Calculated longitudinal speed of sound, density, band gap and elastic constant C11 for crystals of four elements

Here are 19 crystals of four elements. For each I give the longitudinal speed of sound, density, band gap and elastic constant C11 as I calculated them at the PBEsol level with VASP.

\begin{tabular}{lrrrrr}
\hline
crystal & structure & longitudinal speed of sound (km/s) & density (g/cm³) & band gap (eV) & C11 (GPa) \\
\hline
Pb4TeSe2S & P4/mmm & 3.321 & 8.2 & 0.00 & 88 \\
SrHf2CdO6 & Fm-3m & 6.094 & 8.0 & 0.00 & 368 \\
RbHf2GaO6 & P4/mmm & 6.129 & 7.0 & 1.65 & 303 \\
TiPbSeO2 & P4mm & 4.605 & 7.0 & 0.92 & 189 \\
YScIn2N4 & I-4m2 & 6.788 & 6.8 & 1.18 & 285 \\
GaIn2Cu3O6 & P-3m1 & 5.538 & 6.3 & 0.40 & 180 \\
ZrSiGe4N8 & R3m & 7.963 & 6.0 & 1.82 & 411 \\
CdCu2SiTe4 & I-42m & 3.825 & 5.9 & 0.39 & 76 \\
Ba3In2Cl2O5 & I4/mmm & 4.486 & 5.9 & 1.56 & 136 \\
In3SbPN & P3m1 & 3.983 & 5.8 & 0.00 & 92 \\
ScAl2GaN4 & R3m & 9.473 & 5.0 & 1.27 & 495 \\
Al3Ga3Sb5As & P3m1 & 4.431 & 4.8 & 0.00 & 99 \\
Mg2AlCuTe4 & I-42m & 3.856 & 4.5 & 1.43 & 58 \\
Mg6TeSO12 & R-3 & 7.711 & 4.0 & 2.83 & 250 \\
Al4GaSb3P2 & R3m & 5.238 & 4.0 & 0.24 & 113 \\
Be2InCuS4 & I-42m & 5.990 & 3.9 & 1.65 & 119 \\
BeAl2SiAs4 & I-42m & 5.958 & 3.9 & 1.05 & 117 \\
CsNaGeBr6 & F-43m & 2.384 & 3.7 & 0.22 & 27 \\
LiBePS4 & I-4 & 5.378 & 2.2 & 2.61 & 65 \\
\hline
\end{tabular}

There is a loose tendency for crystals with a higher longitudinal speed of sound to have a higher elastic constant C11 too. An exception I noticed is BeAl2SiAs4: its longitudinal speed of sound of 5.958 km/s is above the 4.605 km/s of TiPbSeO2, but its elastic constant C11, 117 GPa, is lower than the 189 GPa I get for TiPbSeO2. I averaged the elastic constant C11 separately: 321 GPa for the 4 crystals that contain nitrogen, and 146 GPa for the rest.